# Results for crystals of three elements: effective hole mass and band gap

The following 8 crystals of three elements were calculated with rev-vdW-DF2 in VASP, and the table gives their effective hole mass and band gap. The input structures were relaxed with r2SCAN prior to this work.

| crystal | hole mass (mₑ) | band gap (eV) |
|---|---|---|
| CsGaS2 (C2/c) | 2.15 | 3.0 |
| ZnAu2O4 (I4_1/a) | 0.85 | 1.4 |
| Al2BP3 (P3m1) | 0.34 | 1.1 |
| AlIn3P4 (Pm) | 0.22 | 1.0 |
| CdPbSe2 (P6_3mc) | 1.24 | 1.0 |
| ZrHfSe4 (Pc) | 0.28 | 0.7 |
| Zr3HfSe8 (P1) | 0.29 | 0.6 |
| Zn2TeSe (P3m1) | 0.19 | 0.4 |

In this table the band gap is largest for CsGaS2 and smallest for Zn2TeSe, with values of 3.0 eV and 0.4 eV. The band gap and the effective hole mass broadly rise together: a larger band gap usually comes with a larger effective hole mass. The tendency does not hold for AlIn3P4 compared with Zr3HfSe8. With a larger band gap (1.0 eV, against 0.6 eV for Zr3HfSe8), AlIn3P4 has a smaller effective hole mass, 0.22 mₑ against 0.29 mₑ. A mean band gap of 0.7 eV is found for the 4 crystals that contain selenium, and one of 1.6 eV for the rest.